For 17 crystals that contain hafnium we calculated the mean nearest-neighbour distance, band gap and formation energy with revTPSS in VASP 6.6.1, and the results are gathered in the table below.

| crystal | structure | mean nearest-neighbour distance (Å) | band gap (eV) | formation energy (eV/atom) |
|---|---|---|---|---|
| HfSiO4 | I4_1/amd | 1.7149 | 5.5 | -3.234 |
| HfSiO4 | P6_3mc | 1.6813 | 5.2 | -3.043 |
| Hf2SiGeO8 | I-4m2 | 1.7644 | 4.9 | -2.928 |
| Li2HfTeO6 | R3 | 1.9575 | 3.4 | -2.186 |
| HfTiCN | P3m1 | 2.1991 | 0.0 | -1.251 |
| HfMoN2 | P4/mmm | 2.2069 | 0.0 | -1.003 |
| HfSi5N8 | R-3m | 1.8448 | 1.9 | -0.963 |
| HfTiPC | P3m1 | 2.3063 | 0.0 | -0.936 |
| HfNbC2 | P4/mmm | 2.2626 | 0.0 | -0.926 |
| HfNbSi | Ima2 | 2.6480 | 0.0 | -0.773 |
| HfOs | CsCl type | 2.7890 | 0.0 | -0.704 |
| HfTaSiC | R3m | 2.3344 | 0.0 | -0.649 |
| HfTa2NbV2C4 | Pm | 2.1373 | 0.0 | -0.639 |
| HfVSiC | R3m | 2.2373 | 0.0 | -0.595 |
| HfMoSiC | R3m | 2.2831 | 0.0 | -0.484 |
| HfWSiC | R3m | 2.2790 | 0.0 | -0.397 |
| HfC | zinc blende | 2.1710 | 0.2 | -0.367 |

Of all the crystals in the table, HfOs has the largest mean nearest-neighbour distance at 2.7890 Å, while HfSiO4 (P6_3mc) has the smallest at 1.6813 Å. Sorting the table by band gap shows the mean nearest-neighbour distance mostly falling, so crystals with a larger band gap usually have a smaller mean nearest-neighbour distance. The tendency does not hold for HfSiO4 (I4_1/amd) and HfSiO4 (P6_3mc). Although the band gap of HfSiO4 (I4_1/amd) is larger (5.5 eV against 5.2 eV), its mean nearest-neighbour distance is larger than that of HfSiO4 (P6_3mc) (1.7149 Å against 1.6813 Å). Not every crystal here is necessarily one that can be made. Calculations of this kind do not settle that question, and some entries exist only on paper.